The table reports volume per atom and formation energy for 12 crystals of three elements. These values were not measured but calculated, with PBE in VASP.

```
crystal    structure  volume per atom (Å³)  formation energy (eV/atom)
Ga6BiSb5       P-4m2                 30.57                       −0.13
InAgO         P4_222                 21.33                       −0.29
Al2GaP3       Cmc2_1                 20.87                       −0.55
ZrHfGe2         Pmmm                 19.17                       −0.54
Ti3MoSi8        P2/m                 14.09                       −0.40
HfAlN           P31m                 13.43                       −0.64
Ta3Co3C        Fd-3m                 12.87                       −0.35
Zn2Al3Ni5     P4/mmm                 12.13                       −0.50
Ni3HgC         Pm-3m                 11.72                        0.09
ZrSi4C5          R3m                 11.64                       −0.12
Tb3FeB7         Cmcm                 11.46                       −0.57
Al3Co20B6      Fm-3m                  9.82                       −0.29
```

Within this set, the formation energy cannot be inferred from the volume per atom, as no clear trend connects the two. Nearly matching volumes per atom (11.64 Å³ and 11.46 Å³) are found for ZrSi4C5 and Tb3FeB7, yet their formation energies of −0.12 eV/atom and −0.57 eV/atom are clearly distinct. The largest volume per atom in the table is found for Ga6BiSb5 (30.57 Å³), and the smallest volume per atom for Al3Co20B6 (9.82 Å³).